# Electron affinity, ionisation energy and band gap of sheets that contain selenium, calculated values

I computed the electron affinity, ionisation energy and band gap for 6 sheets that contain selenium with r2SCAN+rVV10, using VASP 6.6.1, and collect the results in the following table. I took the crystal structures from earlier relaxations with PBEsol.

| crystal | electron affinity (eV) | ionisation energy (eV) | band gap (eV) |
|---|---|---|---|
| PbSe | 2.970 | 4.5 | 1.6 |
| SnSe | 3.311 | 4.2 | 0.9 |
| BiSbSe3 | 4.875 | 5.7 | 0.9 |
| HfPtSe4 | 4.622 | 5.5 | 0.8 |
| Sb2Se3 | 4.795 | 5.6 | 0.8 |
| GeSeS | 5.657 | 5.9 | 0.2 |

I find the highest ionisation energy for GeSeS (5.9 eV) and the lowest for SnSe (4.2 eV). In most cases, the crystal with the higher ionisation energy also has the larger electron affinity. Not every pair follows this. For PbSe the ionisation energy is 4.5 eV and for SnSe it is 4.2 eV, so PbSe has the higher ionisation energy, yet the electron affinity of PbSe, 2.970 eV, is smaller than that of SnSe, 3.311 eV.